**Point defects in crystals that contain calcium: change in volume per atom, maximum gap near the Fermi level and maximum atomic spin moment**

For this exercise, 7 point defects in crystals that contain calcium were calculated with PBEsol in VASP 6.6.1, and the table gives their change in volume per atom, maximum gap near the Fermi level and maximum atomic spin moment.

| crystal | crystal structure | defect | change in volume (%) | max. gap near the Fermi level (eV) | max. spin moment of an atom (μB) |
|---|---|---|---|---|---|
| CaClF | P4/nmm | Cs-doped, cell of 24 atoms | 8.3 | 5.6 | 0.186 |
| CaTiSiO5 | C2/c | Sc-doped, cell of 32 atoms | -1.4 | 3.2 | 0.239 |
| CaCO3 | R-3c | 25% Al | 3.8 | 4.0 | 0.266 |
| BaCa2S3 | P-3m1 | As-doped, cell of 24 atoms | 1.5 | 1.0 | 0.305 |
| CaBr2 | Pnnm | Se-doped, cell of 24 atoms | -0.7 | 3.2 | 0.483 |
| CaZrTa2O8 | C2 | W-doped, cell of 24 atoms | 0.0 | 2.7 | 0.673 |
| CaCr2O4 | spinel | Cd-doped, cell of 28 atoms | 2.6 | 0.9 | 2.812 |

Of the crystals in the table, Cd-doped CaCr2O4 has the largest maximum atomic spin moment, 2.812 μB, and Cs-doped CaClF the smallest, 0.186 μB. Crystals with a larger maximum atomic spin moment mostly have a smaller maximum gap near the Fermi level. A case that runs against it is CaCO3 with 25% Al, whose maximum atomic spin moment of 0.266 μB exceeds the 0.239 μB of Sc-doped CaTiSiO5, while its maximum gap near the Fermi level of 4.0 eV is larger than the value for Sc-doped CaTiSiO5, 3.2 eV.